### Crystals that contain palladium, calculated density of states near the Fermi level and Fermi velocity

This page collects calculated density of states near the Fermi level and Fermi velocity for 15 crystals that contain palladium. The calculations used WC in FLEUR. All calculations start from structures relaxed with PBEsol. The column for mean atomic mass comes from the formula alone. Whether each of these crystals can be made is an open question here. These calculations do not answer it. Some have never been made.

| crystal | structure | DOS within 0.2 eV of the Fermi level (states/eV per atom) | mean atomic mass (u) | mean Fermi velocity (×10⁵ m/s) |
|---|---|---|---|---|
| Au3Pd | Cu3Au type | 0.3 | 174.3 | 9.143 |
| MgPdSb | half-Heusler | 0.4 | 84.2 | 8.195 |
| NiPdSiGe | P4mm | 0.3 | 66.5 | 6.557 |
| MnPd | CsCl type | 0.6 | 80.7 | 5.913 |
| LaPd | Cmcm | 0.8 | 122.7 | 4.949 |
| CoPdPt | P3m1 | 1.0 | 120.1 | 3.869 |
| SrPd | Cmcm | 0.3 | 97.0 | 3.445 |
| MnFePdPt | Pmm2 | 0.9 | 103.1 | 3.345 |
| Fe2Pd | Immm | 0.9 | 72.7 | 3.273 |
| PdPt3 | Cu3Au type | 1.7 | 172.9 | 3.258 |
| MnFeNiPd | Pmm2 | 0.9 | 69.0 | 3.083 |
| CoNi2Pd | R3m | 1.3 | 70.7 | 2.869 |
| FeCo2Pd | C2/m | 1.0 | 70.0 | 2.844 |
| Ni2PdPt | R3m | 1.5 | 104.7 | 2.791 |
| CoPd3 | P4/mmm | 1.6 | 94.5 | 1.995 |

- Compare Fe2Pd and PdPt3. The Fermi velocity is almost equal (3.273 ×10⁵ m/s and 3.258 ×10⁵ m/s). The density of states near the Fermi level is clearly different (0.9 states/eV per atom and 1.7 states/eV per atom).
- On the whole, the density of states near the Fermi level is lower in crystals whose Fermi velocity is higher.
- The tendency does not hold for MnPd compared with SrPd. MnPd has the higher Fermi velocity, 5.913 ×10⁵ m/s against 3.445 ×10⁵ m/s. Its density of states near the Fermi level of 0.6 states/eV per atom is still higher than the 0.3 states/eV per atom of SrPd.
- Averaged over the 4 crystals that contain platinum, the density of states near the Fermi level is 1.3 states/eV per atom. For the rest it is 0.8 states/eV per atom.